## Table of mean nearest-neighbour distance and formation energy for crystals that contain tantalum

The mean nearest-neighbour distance and formation energy of 10 crystals that contain tantalum were obtained from PBEsol calculations run in the unnamed plane-wave code, and the results are tabulated here. Unlike the other columns, the mean atomic mass followed directly from the chemical formula.

| crystal | structure | mean nearest-neighbour distance (Å) | formation energy (eV/atom) | mean atomic mass (u) |
|---|---|---|---|---|
| TaAg3Pt | Cm | 2.73 | −0.025 | 139.9 |
| TaW12Mo | P-1 | 2.72 | −0.038 | 177.4 |
| Ti6TaCu4Mo | I4/mmm | 2.66 | −0.045 | 68.2 |
| TaNbCo6 | P-6m2 | 2.45 | −0.247 | 78.4 |
| TaCoSi2 | Pmmm | 2.57 | −0.304 | 74.0 |
| Ta2AlC | P6_3/mmc | 2.33 | −0.585 | 100.2 |
| LuTaS2 | P-6m2 | 2.51 | −1.063 | 105.0 |
| K2TaVO6 | Amm2 | 2.00 | −2.518 | 40.6 |
| TiTa2NbO8 | Cmmm | 2.01 | −2.767 | 52.6 |
| YScTa2O8 | Cm | 1.97 | −3.193 | 52.0 |

Crystals with a larger mean nearest-neighbour distance mostly had a higher formation energy as well. One counterexample was TaCoSi2, whose mean nearest-neighbour distance of 2.57 Å was larger than that of TaNbCo6, at 2.45 Å. Its formation energy, −0.304 eV/atom, was nevertheless lower than the −0.247 eV/atom found for TaNbCo6. Of the crystals in the table, TaAg3Pt had the largest mean nearest-neighbour distance, at 2.73 Å, and YScTa2O8 the smallest, at 1.97 Å.